Films with (001) faces: density of states near the Fermi level and work function

What this table holds is the density of states near the Fermi level and work function of 7 films with (001) faces. None of it is measured: every value comes from LDA calculations run in SIESTA. The starting point is a set of structures relaxed with PBEsol, a different method from the one behind these results.

\begin{tabular}{lrrrr}
\hline
crystal & crystal structure & film & DOS within 0.2 eV of the Fermi level (states/eV per atom) & work function (eV) \\
\hline
CoRh(001) & P2/m & 18.9 Å & 1.6 & 5.18 \\
GaMo4S8(001) & F-43m & 4.8 Å & 0.4 & 4.89 \\
TiMoSi4(001) & P2/c & 11.8 Å & 0.5 & 4.82 \\
NbAl2(001) & – & 12 Å, Nb at the surface & 0.9 & 4.59 \\
CoReSi2(001) & P2\_1 & 14.0 Å & 0.6 & 4.51 \\
Al12Mo(001) & Im-3 & 7.5 Å & 0.4 & 4.02 \\
ZrSi(001) & Pnma & 10.6 Å & 0.7 & 3.78 \\
\hline
\end{tabular}

CoRh(001) comes out with the largest work function in the table, 5.18 eV, while ZrSi(001) has the smallest, 3.78 eV. Knowing the density of states near the Fermi level of a crystal here doesn't tell you much about its work function, since the two aren't related in any obvious way.